### Computed bulk modulus, shear modulus and density across crystals of three elements

Calculated bulk modulus, shear modulus and density for 17 crystals of three elements (SevenNet-l3i5, SevenNet). The mean atomic mass is not a calculated result but follows from the formula.

| crystal | bulk modulus (GPa) | shear modulus (GPa) | mean atomic mass (u) | density (g/cm³) |
|---|---|---|---|---|
| GaAuTe2 (P4/mmm) | 57.25 | 20.1 | 130.5 | 8.60 |
| Ni2PdPt (C2/m) | 194.11 | 63.3 | 104.7 | 12.86 |
| GaAlSb2 (Pmc2_1) | 38.81 | 17.5 | 85.1 | 4.70 |
| GaNi6Sn (P-6m2) | 172.71 | 53.4 | 67.6 | 9.19 |
| MgZn3Se4 (P3m1) | 52.02 | 18.2 | 67.0 | 4.54 |
| ZnCd2S3 (I-4m2) | 58.82 | 18.0 | 64.4 | 4.45 |
| Fe5Co3Ni2 (Cmmm) | 233.46 | 75.0 | 57.3 | 8.45 |
| BaRuO3 (cubic perovskite) | 165.34 | 67.4 | 57.3 | 7.09 |
| MnBeSe2 (P-4m2) | 70.17 | 25.0 | 55.5 | 4.24 |
| Ni2SiGe (P2_1/m) | 162.58 | 45.7 | 54.5 | 7.04 |
| Na3AsSe3 (R3c) | 16.33 | 6.2 | 54.4 | 3.41 |
| Sc3CdC (Pm-3m) | 90.83 | 45.6 | 51.9 | 4.53 |
| TiTaO4 (P2_1/c) | 190.33 | 85.9 | 48.8 | 7.00 |
| ScAgF4 (R-3m) | 71.70 | 14.5 | 38.1 | 4.57 |
| VRuO4 (Cmmm) | 183.24 | 58.8 | 36.0 | 5.58 |
| VMnO4 (Cmmm) | 208.44 | 76.9 | 28.3 | 4.68 |
| Sc4AlN5 (I4/mmm) | 207.65 | 139.0 | 27.7 | 4.18 |

There is a general tendency here for a higher shear modulus to go with a higher bulk modulus. Against the trend, GaAuTe2 has a bulk modulus of 57.25 GPa, lower than the 71.70 GPa of ScAgF4, even though its shear modulus of 20.1 GPa is higher than the 14.5 GPa of ScAgF4. BaRuO3 and VRuO4 also go against the trend. BaRuO3 has the higher shear modulus (67.4 GPa against 58.8 GPa), yet its bulk modulus is lower (165.34 GPa against 183.24 GPa). Fe5Co3Ni2 has the highest bulk modulus, at 233.46 GPa. Na3AsSe3 has the lowest, at 16.33 GPa.